**Density of states near the Fermi level and formation energy of crystals that contain sulfur**

I calculated the density of states near the Fermi level and formation energy of 8 crystals that contain sulfur with r2SCAN+D3(BJ), using GPAW 26.7.0, and the values are collected in the table below. The mean atomic mass is not something I calculated. It follows directly from the formula.

| crystal | structure | DOS within 0.2 eV of the Fermi level (states/eV per atom) | mean atomic mass (u) | formation energy (eV/atom) |
|---|---|---|---|---|
| VP2S6 | R3 | 0.335 | 33.9 | -0.5565 |
| Nb2PdSe3S3 | Cm | 0.152 | 69.5 | -0.9367 |
| ReMoSe2S2 | P3m1 | 0.591 | 84.0 | -0.5961 |
| NbTeS | P-6m2 | 1.089 | 84.2 | -0.8637 |
| BiS2 | CdI2 type | 0.714 | 91.0 | -0.1713 |
| TaWSe3S | P3m1 | 0.440 | 105.6 | -0.8667 |
| TaWTe2S2 | Cm | 0.558 | 114.0 | -0.6586 |
| Pt3TeSe4S | Cm | 0.140 | 117.9 | -0.4360 |

There is no pattern I can make out linking mean atomic mass to density of states near the Fermi level for these crystals.